# Crystals with the hcp structure: lattice parameter c and mean nearest-neighbour distance

The table lists lattice parameter c and mean nearest-neighbour distance for 7 crystals with the hcp structure. All values were calculated with BLYP in SIESTA 5.4.2.

\begin{tabular}{lrr}
\hline
crystal & c (Å) & mean nearest-neighbour distance (Å) \\
\hline
Rh & 4.47 & 2.751 \\
Mg & 5.20 & 3.194 \\
La & 6.26 & 3.843 \\
Li & 5.00 & 3.004 \\
Cu & 4.26 & 2.601 \\
Zn & 4.95 & 2.648 \\
Ru & 4.36 & 2.703 \\
\hline
\end{tabular}

La has the largest mean nearest-neighbour distance, at 3.843 Å. Cu has the smallest, at 2.601 Å. As a rule, a larger mean nearest-neighbour distance comes with a larger lattice parameter c. The rule is not strict. Rh and Zn are one exception. The mean nearest-neighbour distance of Rh is larger (2.751 Å against 2.648 Å). But its lattice parameter c is smaller (4.47 Å against 4.95 Å).